Scope: 9 crystals of space group P-6m2 that contain nitrogen. Quantities: minimum optical phonon frequency and mean nearest-neighbour distance. Method: rev-vdW-DF2, run in VASP. Unlike the other columns, the mean atomic mass is fixed by the formula alone.

```
crystal  mean atomic mass (u)  min. optical phonon at Γ (cm⁻¹)  mean nearest-neighbour distance (Å)
SiSnN2                  43.70                          -412.18                                1.972
GaBAsN                  42.37                            29.48                                1.905
GaN                     41.87                           -83.35                                1.858
ScBN2                   20.95                          -446.23                                1.834
AlN                     20.49                          -254.19                                1.819
B2AsN                   27.64                          -274.07                                1.764
B3PN2                   15.24                          -396.54                                1.643
B4PN3                   14.53                          -477.93                                1.575
B6PN5                   13.82                          -580.09                                1.535
```

Crystals with a higher mean atomic mass mostly have a larger mean nearest-neighbour distance as well. One exception is B2AsN against ScBN2: B2AsN has the higher mean atomic mass (27.64 u against 20.95 u), yet its mean nearest-neighbour distance is smaller (1.764 Å against 1.834 Å). Of all entries, SiSnN2 has the largest mean nearest-neighbour distance (1.972 Å). The smallest belongs to B6PN5 (1.535 Å). Negative entries in the phonon frequency table represent imaginary frequencies. Where these occur, the structure is dynamically unstable as given.